The table lists the maximum gap near the Fermi level and maximum shift of a host atom of 13 point defects in crystals that contain sulfur. All values were calculated with PBE+D3(BJ) in VASP.

| crystal | crystal structure | defect | max. gap near the Fermi level (eV) | max. shift of a host atom (Å) |
|---|---|---|---|---|
| MoS2 | P6_3/mmc | S interstitial, +0.75% biaxial strain in the (0001) plane, cell of 25 atoms | 0.36 | 1.0 |
| Sb6Te6Se2S | Cm | S interstitial, cell of 31 atoms | 0.20 | 1.2 |
| HfS2 | CdI2 type | S vacancy, +3% biaxial strain in the (0001) plane, cell of 26 atoms | 1.22 | 0.3 |
| Mo2Se3S | P3m1 | Se-on-S antisite, cell of 24 atoms | 0.68 | 0.0 |
| PtSnS4 | P2/m | S-on-Pt antisite, −2.25% biaxial strain in the (001) plane, cell of 24 atoms | 0.78 | 0.6 |
| Hf2SeS3 | P3m1 | Hf interstitial, cell of 25 atoms | 0.46 | 0.2 |
| WMoSe2S2 | P3m1 | W-on-Mo antisite, cell of 24 atoms | 0.74 | 0.0 |
| PtSn2S6 | P-3m1 | Sn-on-Pt antisite, cell of 36 atoms | 0.66 | 0.2 |
| GaIn5Se5S | P3m1 | Se vacancy (site 2 of 5), cell of 35 atoms | 0.76 | 1.0 |
| ZrHf2Se2S4 | C2/m | Se-on-Hf antisite, cell of 27 atoms | 0.76 | 0.1 |
| ZrHfSeS3 | P3m1 | Se-on-S antisite (site 3 of 3), cell of 24 atoms | 0.44 | 0.0 |
| Al2SeS | R3m | Al interstitial, cell of 29 atoms | 0.62 | 2.6 |
| PtSnSeS3 | P3m1 | Sn vacancy, cell of 23 atoms | 0.77 | 1.7 |

The maximum shift of a host atom does not follow the maximum gap near the Fermi level in any consistent way here. At one end of the maximum gap near the Fermi level column stands the S vacancy in HfS2 with 1.22 eV. At the other end stands the S interstitial in Sb6Te6Se2S with 0.20 eV. The Se-on-Hf antisite in ZrHf2Se2S4 and the Sn vacancy in PtSnSeS3 have nearly the same maximum gap near the Fermi level, 0.76 eV and 0.77 eV, but clearly different maximum shifts of a host atom: 0.1 Å and 1.7 Å.